For 7 films with (001) faces that contain arsenic, the table gives electron affinity, mean nearest-neighbour distance and ionisation energy as calculated with r2SCAN in the unnamed code.

```
crystal          crystal structure                     film  electron affinity (eV)  mean nearest-neighbour distance (Å)  ionisation energy (eV)
LaAs2(001)                  P2_1/c                    5.1 Å                     3.3                                2.659                    3.41
LaAs(001)                rock salt                    9.2 Å                     3.6                                3.042                    3.80
LiCu4As3S4(001)                  –  11 Å, Li at the surface                     4.2                                2.230                    4.47
CuPbAsO4(001)                  P-1                   15.0 Å                     4.6                                1.819                    6.43
PtSbAs(001)                  P2_13                    6.2 Å                     4.6                                2.500                    5.01
FeAsSe(001)                 P2_1/c                   10.8 Å                     5.0                                2.287                    5.14
Zn2CuAs2O8(001)                P-1                   18.8 Å                     6.1                                1.746                    7.63
```

On the whole, the crystals with a higher ionisation energy are also those with a larger electron affinity, with some exceptions. Against the trend, the electron affinity of CuPbAsO4(001) (4.6 eV) is smaller than that of FeAsSe(001) (5.0 eV), even though the ionisation energy of CuPbAsO4(001) is higher, 6.43 eV against 5.14 eV. With 7.63 eV, Zn2CuAs2O8(001) has the highest ionisation energy in the table, while LaAs2(001) has the lowest, 3.41 eV. Taking the 3 crystals that contain copper as one group, their mean ionisation energy is 6.18 eV, against 4.34 eV for the rest.